The following table gives calculated surface energy, mean nearest-neighbour distance, density of states near the Fermi level and work function for 7 films that contain oxygen. The calculations used r2SCAN and were carried out in the unnamed plane-wave code.

| crystal | crystal structure | film | surface energy (J/m²) | mean nearest-neighbour distance (Å) | DOS within 0.2 eV of the Fermi level (states/eV per atom) | work function (eV) |
|---|---|---|---|---|---|---|
| LiTiO2(11-20) | R-3m | 4.3 Å | 1.71 | 1.928 | 0.151 | 2.7 |
| LaInO(100) | P4/nmm | 10.1 Å | 0.62 | 2.517 | 0.207 | 2.2 |
| Y2BiO2(101) | I4/mmm | 7.4 Å | 1.02 | 2.382 | 0.222 | 2.7 |
| LiOsO3(11-20) | R-3c | 7.6 Å | 1.46 | 1.856 | 0.367 | 5.2 |
| TiNb3O8(010) | Cmmm | 3.5 Å | 1.23 | 1.948 | 0.548 | 5.3 |
| CoPdO2(10-10) | R-3m | 5.0 Å | 2.14 | 1.857 | 0.553 | 5.8 |
| YWO4(010) | Cmmm | 6.9 Å | 0.71 | 2.003 | 0.647 | 3.8 |

Of the crystals listed, YWO4(010) has the highest density of states near the Fermi level (0.647 states/eV per atom) and LiTiO2(11-20) has the lowest density of states near the Fermi level (0.151 states/eV per atom). In most rows, a higher density of states near the Fermi level is paired with a larger work function. Treat this as a tendency, not a rule. When YWO4(010) and TiNb3O8(010) are compared, the tendency is reversed: YWO4(010) has the higher density of states near the Fermi level, 0.647 states/eV per atom against 0.548 states/eV per atom, yet its work function is smaller, 3.8 eV against 5.3 eV.